This table lists the Drude plasma energy, product of resistivity and mean free path and density of states near the Fermi level of 12 elemental crystals. All values were calculated with PW91 in FLEUR. The crystal structures were relaxed beforehand, with PBEsol.

```
crystal   Drude plasma energy (eV)  resistivity × mean free path (×10⁻¹⁶ Ω m²)  DOS within 0.2 eV of the Fermi level (states/eV per atom)
Li (bcc)                     6.719                                         9.4                                                        0.5
Zr (fcc)                     6.890                                         5.7                                                        1.4
Al (fcc)                    12.462                                         5.0                                                        0.4
K (bcc)                      4.223                                        21.8                                                        0.7
W (bcc)                      7.879                                         7.8                                                        0.5
Rh (fcc)                    10.250                                         3.2                                                        1.3
Zr (hcp)                     4.160                                        12.5                                                        1.0
Pt (fcc)                     8.868                                         3.5                                                        1.8
Au (fcc)                     8.988                                         8.3                                                        0.3
Mo (bcc)                     8.909                                         5.8                                                        0.6
Ta (bcc)                     9.121                                         4.1                                                        1.3
Pd (fcc)                     7.422                                         4.2                                                        2.1
```

For K the product of resistivity and mean free path is 21.8 ×10⁻¹⁶ Ω m². No crystal in the table goes above that. For Rh it is 3.2 ×10⁻¹⁶ Ω m², and none goes below. Now compare product of resistivity and mean free path and Drude plasma energy. Crystals with a larger product of resistivity and mean free path mostly have a lower Drude plasma energy. This is a tendency, not a strict rule. Not every pair follows the trend. For Au the product of resistivity and mean free path is 8.3 ×10⁻¹⁶ Ω m² and the Drude plasma energy is 8.988 eV. For Pd they are 4.2 ×10⁻¹⁶ Ω m² and 7.422 eV. So Au has the larger product of resistivity and mean free path, but its Drude plasma energy is higher. Now group the crystals. Take the 6 that have the fcc structure. Their product of resistivity and mean free path averages 5.0 ×10⁻¹⁶ Ω m². For the rest, the average is 10.2 ×10⁻¹⁶ Ω m².